Computed minimum direct gap and mean nearest-neighbour distance for a set of crystals of three elements

The table below lists the minimum direct gap and mean nearest-neighbour distance of 11 crystals of three elements, calculated with LDA in GPAW. The mean atomic mass was obtained from the formula and not from the calculations.

| crystal | structure | minimum direct gap (eV) | mean nearest-neighbour distance (Å) | mean atomic mass (u) |
|---|---|---|---|---|
| ZrSi2O6 | C2 | 5.4 | 1.66 | 27.04 |
| GeSiC2 | P-6m2 | 1.5 | 1.82 | 31.18 |
| ZrGeO4 | I4_1/a | 4.0 | 1.83 | 37.98 |
| Li3BiO4 | I-43m | 1.5 | 1.99 | 36.72 |
| SrZn2N2 | P-3m1 | 0.8 | 2.19 | 49.28 |
| Be2TeSe | P-4m2 | 1.7 | 2.28 | 56.15 |
| AgGaS2 | I-42d | 0.8 | 2.33 | 60.43 |
| Al6As5P | P3m1 | 2.0 | 2.42 | 47.29 |
| KNbS2 | P6_3/mmc | 1.5 | 2.61 | 49.03 |
| LuNiSb | half-Heusler | 1.3 | 2.64 | 118.47 |
| SnPbTe2 | R-3m | 0.2 | 3.13 | 145.28 |

For most of the crystals, a higher mean atomic mass goes together with a larger mean nearest-neighbour distance. Not all crystals follow this pattern. The mean atomic mass is higher for SrZn2N2 (49.28 u) than for Al6As5P (47.29 u), whereas the mean nearest-neighbour distance of SrZn2N2 (2.19 Å) is smaller than that of Al6As5P (2.42 Å). The mean nearest-neighbour distance ranges from 1.66 Å for ZrSi2O6 to 3.13 Å for SnPbTe2.